Crystals of three elements: effective hole mass, effective electron mass and density

The table lists effective hole mass, effective electron mass and density for 11 crystals of three elements. All values were calculated with MS2 in GPAW 26.7.0.

```
crystal   structure  hole mass (mₑ)  electron mass (mₑ)  density (g/cm³)
HfSnO4        P-4m2            1.51               0.289            8.924
RbAuSe         Cmcm            0.89               0.379            6.087
NaBeBi     P6_3/mmc            0.20               0.391            5.467
GaAlN2         P3m1            0.60               0.228            4.644
MgCdSe2        P3m1            0.41               0.158            4.471
KLaSe2         R-3m            0.67               0.644            4.344
Al2GaAs3       P3m1            0.21               0.106            4.199
AlInP2         P3m1            0.34               0.364            3.680
MgSiAs2       I-42d            0.28               0.349            3.582
GaAlP2         P3m1            0.34               0.361            3.193
Na3LiI4       P-43m            1.43               0.378            2.948
```

At the top for density stands HfSnO4, with 8.924 g/cm³. At the bottom stands Na3LiI4, with 2.948 g/cm³. The effective hole mass does not follow the density in any clear way.